We start from a table of 19 films that contain mercury. The columns give the minimum direct gap and electron affinity, which were obtained from HSEsol calculations run in VASP 6.6.1. All crystal structures were first relaxed with PBEsol, and the calculations were then done on those structures.

<table>
<tr><th>crystal</th><th>crystal structure</th><th>film</th><th>minimum direct gap (eV)</th><th>electron affinity (eV)</th></tr>
<tr><td>CdHgSeS(11-20)</td><td>R3m</td><td>4.2 Å</td><td>2.387</td><td>3.817</td></tr>
<tr><td>Cd2HgTe2Se(11-20)</td><td>P3m1</td><td>6.7 Å</td><td>1.942</td><td>3.829</td></tr>
<tr><td>Zn2Hg2SeS3(11-20)</td><td>–</td><td>8 Å, Se at the surface</td><td>2.294</td><td>4.061</td></tr>
<tr><td>Hg2TeSe(11-20)</td><td>R3m</td><td>9.0 Å</td><td>1.175</td><td>4.405</td></tr>
<tr><td>MgHgTeSe(11-20)</td><td>P3m1</td><td>6.7 Å</td><td>2.304</td><td>3.954</td></tr>
<tr><td>Zn2Hg2TeS3(11-20)</td><td>–</td><td>8 Å, Te at the surface</td><td>2.313</td><td>3.704</td></tr>
<tr><td>CdHg2Te3(11-20)</td><td>P3m1</td><td>9.2 Å</td><td>1.455</td><td>4.071</td></tr>
<tr><td>Hg2SeS(11-20)</td><td>P3m1</td><td>6.4 Å</td><td>1.986</td><td>4.282</td></tr>
<tr><td>HgTe(110)</td><td>zinc blende</td><td>9.2 Å</td><td>1.213</td><td>4.144</td></tr>
<tr><td>ZnHgS2(11-20)</td><td>P3m1</td><td>7.9 Å</td><td>2.483</td><td>4.106</td></tr>
<tr><td>ZnHg2Te2Se(100)</td><td>Imm2</td><td>6.6 Å</td><td>1.474</td><td>4.075</td></tr>
<tr><td>HgCdTe2(100)</td><td>Pmn2_1</td><td>9.2 Å</td><td>1.857</td><td>3.898</td></tr>
<tr><td>ZnHgSe2(100)</td><td>–</td><td>11 Å, Se at the surface</td><td>1.661</td><td>4.411</td></tr>
<tr><td>Zn3Hg3Se4S2(100)</td><td>–</td><td>11 Å, S at the surface</td><td>1.767</td><td>4.487</td></tr>
<tr><td>Hg5Te4Se(010)</td><td>Cm</td><td>9.1 Å</td><td>1.217</td><td>4.266</td></tr>
<tr><td>CdHgTeSe(11-20)</td><td>R3m</td><td>4.5 Å</td><td>2.342</td><td>3.514</td></tr>
<tr><td>Cd2HgSeS2(11-20)</td><td>P3m1</td><td>6.3 Å</td><td>2.226</td><td>4.035</td></tr>
<tr><td>Cd3Hg2Ge5N10(11-20)</td><td>–</td><td>8 Å, Hg at the surface</td><td>0.922</td><td>5.101</td></tr>
<tr><td>ZnCdHgTe3(11-20)</td><td>P3m1</td><td>9.0 Å</td><td>1.877</td><td>3.778</td></tr>
</table>

The electron affinity ranges from 3.514 eV for CdHgTeSe(11-20) up to 5.101 eV for Cd3Hg2Ge5N10(11-20). Comparing the columns, crystals with a larger electron affinity mostly have a smaller minimum direct gap. An exception appears with ZnHgS2(11-20) and ZnCdHgTe3(11-20). Although ZnHgS2(11-20) has the larger electron affinity (4.106 eV against 3.778 eV), its minimum direct gap of 2.483 eV is larger than the 1.877 eV of ZnCdHgTe3(11-20). Compare HgTe(110) and ZnHgS2(11-20). Their electron affinity is nearly the same (4.144 eV and 4.106 eV), but their minimum direct gap differs clearly: 1.213 eV against 2.483 eV. If we pick out the 11 crystals that contain tellurium, their mean electron affinity is 3.967 eV, compared with 4.287 eV for the remaining ones.